## Calculated lattice parameter a, basal-plane phonon-limited resistivity at 300 K and c-axis product of resistivity and mean free path of crystals of the WC type

The following table gives the lattice parameter a, basal-plane phonon-limited resistivity at 300 K and c-axis product of resistivity and mean free path of 10 crystals of the WC type, as calculated with r2SCAN in the unnamed code.

\begin{tabular}{lrrr}
\hline
crystal & a (Å) & basal-plane phonon-limited resistivity at 300 K (μΩ cm) & c-axis product of resistivity and mean free path (×10⁻¹⁶ Ω m²) \\
\hline
WC & 2.91 & 12.91 & 32.04 \\
WGe & 3.21 & 23.96 & 14.58 \\
WSi & 3.13 & 19.19 & 13.90 \\
MoGe & 3.21 & 21.69 & 13.68 \\
AgPd & 2.82 & 3.95 & 13.10 \\
WP & 3.23 & 12.61 & 8.18 \\
ZnPt & 2.87 & 6.80 & 7.26 \\
VS & 3.14 & 20.58 & 6.76 \\
NbS & 3.30 & 23.60 & 6.19 \\
AlRu & 2.87 & 18.27 & 4.85 \\
\hline
\end{tabular}

Among these crystals, AgPd had the lowest basal-plane phonon-limited resistivity at 300 K (3.95 μΩ cm) and WGe the highest (23.96 μΩ cm). A tendency was apparent for the lattice parameter a to be larger in crystals whose basal-plane phonon-limited resistivity at 300 K was higher. This did not hold for WSi and WP. The basal-plane phonon-limited resistivity at 300 K of WSi, 19.19 μΩ cm, exceeded that of WP, 12.61 μΩ cm, but the lattice parameter a of WSi was smaller, at 3.13 Å against 3.23 Å. The series WC 12.91 μΩ cm, WSi 19.19 μΩ cm, WGe 23.96 μΩ cm showed a basal-plane phonon-limited resistivity at 300 K that rose with each step down the group.